Crystals that contain bismuth, computed formation energy, Young's modulus and bulk modulus

This table holds formation energy, Young's modulus and bulk modulus for 17 crystals that contain bismuth, all calculated in UPET at the PET-MAD-S 1.6 level.

```
crystal             formation energy (eV/atom)  Young's modulus (GPa)  bulk modulus (GPa)
Hg3Bi2 (Pn-3m)                          0.2700                    6.5               36.73
Cs3Bi2AsF18 (P-3)                      -2.5138                   17.0               13.78
In3BiAs3P (Amm2)                       -0.1468                   17.9               51.65
Cs2RbBiH6 (Fm-3m)                       0.0151                   23.8               15.76
CsZnBi (P4/nmm)                        -0.3643                   23.9               15.33
NaScBi2Sb2 (Amm2)                      -0.3767                   26.8               33.17
Cd3BiAs (Cmme)                          0.0488                   27.1               37.30
InAg9SnBi (P3m1)                        0.0398                   45.9               71.48
Ga2In2Bi3P (Pmm2)                      -0.0913                   56.6               42.24
Al2InBi3 (P3m1)                        -0.0197                   57.5               42.25
Ca2Y2Bi2C (P-6m2)                      -0.5163                   60.9               47.56
Al2GaBi3 (P3m1)                        -0.0102                   61.0               43.90
La4Bi3Sb (Pm-3m)                       -1.3366                   61.0               40.39
AlGaBiN (Pmm2)                         -0.1275                   74.6               73.05
AuPt3Sn2Bi2 (P3m1)                     -0.3306                   78.2               95.61
AlGa2BiAs2 (I-4m2)                     -0.3153                   89.0               58.08
Zr4GeBi7 (Pm)                          -0.3507                  102.9               75.75
```

Sorting by formation energy gives no recognisable pattern in Young's modulus. Mean formation energy: -0.9543 eV/atom for the 3 crystals that contain caesium, -0.2331 eV/atom for the rest. Of all entries, Hg3Bi2 shows the highest formation energy (0.2700 eV/atom) and Cs3Bi2AsF18 the lowest (-2.5138 eV/atom).